Change in volume per atom and distance to the site's neighbours of point defects in crystals that contain tin

The table lists change in volume per atom and distance to the site's neighbours for 7 point defects in crystals that contain tin. All values were calculated with PBEsol in VASP.

| crystal | crystal structure | defect | change in volume (%) | mean distance to neighbours (Å) |
|---|---|---|---|---|
| GeSn4C3 | P-43m | B-doped, cell of 32 atoms | -3.1 | 2.201 |
| Si2GeSn3N8 | Pm | Ga-doped, cell of 28 atoms | -2.6 | 1.909 |
| GeSn | P3m1 | Ga-doped, cell of 32 atoms | -1.7 | 2.521 |
| HfGeSn2N4 | Cm | 12.5% Sb | -0.7 | 2.168 |
| Ag3Sn | Pmmn | 8.33% Zn | -0.4 | 2.938 |
| TiFe2Sn | Heusler | 12.5% Nb | 0.7 | 2.586 |
| SiSn | Pmma | 25% Sb | 8.0 | 2.780 |

2.938 Å for Ag3Sn with 8.33% Zn is the largest distance to the site's neighbours listed. The smallest is 1.909 Å, for Ga-doped Si2GeSn3N8. Distance to the site's neighbours and change in volume per atom tend to rise together. A larger distance to the site's neighbours usually comes with a larger change in volume per atom. B-doped GeSn4C3 and Ga-doped Si2GeSn3N8 go against this. B-doped GeSn4C3 has the larger distance to the site's neighbours (2.201 Å against 1.909 Å), yet its change in volume per atom is smaller: -3.1 % against -2.6 %. Split the table into the 4 crystals that contain germanium and the rest. The mean distance to the site's neighbours is 2.200 Å in the first group and 2.768 Å in the second.